### Computed volume per atom and density of crystals of space group P6_3/mmc that contain nitrogen

The table lists volume per atom and density for 9 crystals of space group P6_3/mmc that contain nitrogen, all calculated with PBEsol in VASP 6.6.1.

```
crystal,volume per atom (Å³),density (g/cm³)
CdAgN,15.24,8.51
HfMo2N3,10.35,11.03
VN,8.41,6.42
AlWN2,9.29,10.67
TaN,10.65,15.20
Nb2SN,13.19,7.30
MgTiN2,9.70,4.29
NbN,10.59,8.38
Zr2RuN,14.78,8.36
```

- Of all entries, CdAgN comes out with the largest volume per atom (15.24 Å³) and VN with the smallest volume per atom (8.41 Å³).
- For this set, density shows no obvious dependence on volume per atom.
- For reference: density equals mean atomic mass over volume per atom, and with u and Å³ a factor of 1.6605 converts the result to g/cm³.